Transverse speed of sound, Poisson's ratio and mean nearest-neighbour distance in crystals that contain phosphorus

Using PET-OMAD-S as implemented in UPET 0.3.1, the transverse speed of sound, Poisson's ratio and mean nearest-neighbour distance were computed for 9 crystals that contain phosphorus. The table summarizes these values.

| crystal | transverse speed of sound (km/s) | Poisson's ratio | mean nearest-neighbour distance (Å) |
|---|---|---|---|
| K2AuP (Cmcm) | 1.482 | 0.30 | 2.83 |
| Ta4As3P (C2) | 2.789 | 0.28 | 2.56 |
| Al3Sb2P (P3m1) | 2.787 | 0.29 | 2.51 |
| Al3In3AsP5 (Cm) | 2.935 | 0.29 | 2.42 |
| Ga7Sb3P4 (R3) | 2.731 | 0.26 | 2.42 |
| AlGa2In3P6 (C222) | 2.845 | 0.29 | 2.42 |
| Al4GaInP6 (C222) | 3.558 | 0.28 | 2.38 |
| AlBP2 (R3m) | 4.913 | 0.25 | 2.07 |
| Al5BPN5 (P3m1) | 5.904 | 0.24 | 1.85 |

As a rule, though not without exceptions, the crystals whose mean nearest-neighbour distance is larger are those whose transverse speed of sound is lower. The comparison of Ta4As3P with Ga7Sb3P4 runs against this pattern. Although Ta4As3P has a larger mean nearest-neighbour distance (2.56 Å versus 2.42 Å), its transverse speed of sound of 2.789 km/s is higher than that of Ga7Sb3P4 (2.731 km/s). The values of mean nearest-neighbour distance span the interval between Al5BPN5, at 1.85 Å, and K2AuP, at 2.83 Å.